### Minimum optical phonon frequency, maximum zone-centre phonon frequency without LO shift and mean nearest-neighbour distance for a set of crystals of space group C2

Below are calculated values of the minimum optical phonon frequency, maximum zone-centre phonon frequency without LO shift and mean nearest-neighbour distance for 12 crystals of space group C2. The method is PET-OMat-S+D3(BJ), and the program is UPET 0.3.1.

```json
[
  {"crystal": "TaNbBi2", "min. optical phonon at Γ (cm⁻¹)": 36.04, "max. phonon at Γ, no LO shift (cm⁻¹)": 221.0, "mean nearest-neighbour distance (Å)": 2.8496},
  {"crystal": "Te5Se", "min. optical phonon at Γ (cm⁻¹)": 49.42, "max. phonon at Γ, no LO shift (cm⁻¹)": 154.5, "mean nearest-neighbour distance (Å)": 2.7945},
  {"crystal": "TaNbSb2", "min. optical phonon at Γ (cm⁻¹)": 62.73, "max. phonon at Γ, no LO shift (cm⁻¹)": 261.9, "mean nearest-neighbour distance (Å)": 2.7730},
  {"crystal": "Hg6TeS5", "min. optical phonon at Γ (cm⁻¹)": 13.27, "max. phonon at Γ, no LO shift (cm⁻¹)": 268.6, "mean nearest-neighbour distance (Å)": 2.5812},
  {"crystal": "Hf3Si3As8", "min. optical phonon at Γ (cm⁻¹)": 40.46, "max. phonon at Γ, no LO shift (cm⁻¹)": 354.1, "mean nearest-neighbour distance (Å)": 2.4663},
  {"crystal": "Ga2In3P5", "min. optical phonon at Γ (cm⁻¹)": 79.42, "max. phonon at Γ, no LO shift (cm⁻¹)": 365.4, "mean nearest-neighbour distance (Å)": 2.4171},
  {"crystal": "Zn6TeS5", "min. optical phonon at Γ (cm⁻¹)": 67.76, "max. phonon at Γ, no LO shift (cm⁻¹)": 328.2, "mean nearest-neighbour distance (Å)": 2.3534},
  {"crystal": "In5As3N2", "min. optical phonon at Γ (cm⁻¹)": 60.29, "max. phonon at Γ, no LO shift (cm⁻¹)": 485.8, "mean nearest-neighbour distance (Å)": 2.3269},
  {"crystal": "Ga2Cu2Se3S", "min. optical phonon at Γ (cm⁻¹)": 55.05, "max. phonon at Γ, no LO shift (cm⁻¹)": 325.8, "mean nearest-neighbour distance (Å)": 2.3255},
  {"crystal": "Cs2BiAsO4", "min. optical phonon at Γ (cm⁻¹)": -82.08, "max. phonon at Γ, no LO shift (cm⁻¹)": 636.7, "mean nearest-neighbour distance (Å)": 2.2220},
  {"crystal": "Li4SiCS6", "min. optical phonon at Γ (cm⁻¹)": -180.02, "max. phonon at Γ, no LO shift (cm⁻¹)": 972.5, "mean nearest-neighbour distance (Å)": 2.0554},
  {"crystal": "AlB5P3N3", "min. optical phonon at Γ (cm⁻¹)": -53.24, "max. phonon at Γ, no LO shift (cm⁻¹)": 1272.8, "mean nearest-neighbour distance (Å)": 1.6071}
]
```

- Most crystals with a larger mean nearest-neighbour distance have a lower maximum zone-centre phonon frequency without LO shift. The rule is not strict.
- Ga2In3P5 and Ga2Cu2Se3S go against this tendency. The mean nearest-neighbour distance of Ga2In3P5 is larger, 2.4171 Å against 2.3255 Å. Yet its maximum zone-centre phonon frequency without LO shift is higher, 365.4 cm⁻¹ against 325.8 cm⁻¹.
- Of all crystals in the table, TaNbBi2 has the largest mean nearest-neighbour distance, at 2.8496 Å. The smallest mean nearest-neighbour distance belongs to AlB5P3N3, at 1.6071 Å.

In this table, an imaginary frequency is listed as a negative number. Such a frequency shows that the structure is not stable in this form.